### Computed minimum optical phonon frequency, Young's modulus and volume per atom of crystals of space group Immm

This table lists the minimum optical phonon frequency, Young's modulus and volume per atom of 14 crystals of space group Immm. All values were calculated with MACE-MPA-0 in MACE.

| crystal | min. optical phonon at Γ (cm⁻¹) | Young's modulus (GPa) | volume per atom (Å³) |
|---|---|---|---|
| MgZn3F8 | 86 | 108 | 12.06 |
| Ba3LaPb2 | 29 | 29 | 43.86 |
| LuSc2N3 | 172 | 374 | 12.18 |
| YIn2N3 | 113 | 222 | 13.64 |
| Co2Rh | 145 | 267 | 12.31 |
| Mg3RuC4 | −65 | 138 | 11.27 |
| Ta2VC3 | 101 | 473 | 10.56 |
| K2MgO2 | 75 | 32 | 18.68 |
| Ga3RuC4 | −73 | 108 | 10.96 |
| Sr3Cu2O5 | 80 | 145 | 14.39 |
| PdRh2 | 124 | 255 | 14.52 |
| Ti4VCN4 | 161 | 459 | 9.43 |
| MnFeNi5Pd | 111 | 241 | 11.96 |
| WMo3Si8 | 139 | 443 | 13.56 |

Crystals with a higher Young's modulus tend to have a higher minimum optical phonon frequency as well. Ta2VC3 and Co2Rh break the pattern. Ta2VC3 has the higher Young's modulus, at 473 GPa against 267 GPa. Its minimum optical phonon frequency, 101 cm⁻¹, is lower than the 145 cm⁻¹ of Co2Rh.

Compare Mg3RuC4 with K2MgO2 as well. For Mg3RuC4, the Young's modulus is higher: 138 GPa against 32 GPa. The minimum optical phonon frequency of Mg3RuC4 is lower all the same, with −65 cm⁻¹ against 75 cm⁻¹. Of all crystals here, LuSc2N3 has the highest minimum optical phonon frequency: 172 cm⁻¹. Ga3RuC4 has the lowest minimum optical phonon frequency: −73 cm⁻¹. A quick word on the phonon table. Negative entries are not real negative frequencies. They mark imaginary ones, and those show that this form of the structure is not stable.